### Summary of phonon-limited resistivity at 300 K, electron mean free path at 300 K, density of states near the Fermi level and formation energy for crystals that contain nitrogen

The phonon-limited resistivity at 300 K, electron mean free path at 300 K, density of states near the Fermi level and formation energy of 7 crystals that contain nitrogen were calculated with the unnamed plane-wave code at the r2SCAN level and are collected in the table.

```
crystal    structure  resistivity from phonons at 300 K (μΩ cm)  electron mean free path at 300 K (nm)  DOS within 0.2 eV of the Fermi level (states/eV per atom)  formation energy (eV/atom)
ScZrN2          R-3m                                      13.35                                      8                                                        0.2                       −2.11
HfTa2NbN4       Pmm2                                      31.62                                      5                                                        0.4                       −1.36
Ti2SiN           R3m                                      11.78                                     12                                                        0.3                       −1.29
TiTa3N4        P-6m2                                      57.11                                      3                                                        0.4                       −1.24
ZrTaCN          P3m1                                      23.53                                     10                                                        0.2                       −1.21
TiV2N         P4/nmm                                      40.15                                      3                                                        0.7                       −1.00
Mo3N          P6_322                                      66.45                                      2                                                        0.6                       −0.21
```

The phonon-limited resistivity at 300 K generally follows the formation energy: where one is higher, the other is usually higher. Compare Ti2SiN and ScZrN2: −1.29 eV/atom against −2.11 eV/atom for the formation energy, but 11.78 μΩ cm against 13.35 μΩ cm for the phonon-limited resistivity at 300 K, so the phonon-limited resistivity at 300 K of Ti2SiN is lower despite its higher formation energy. The highest formation energy belongs to Mo3N (−0.21 eV/atom), the lowest formation energy to ScZrN2 (−2.11 eV/atom).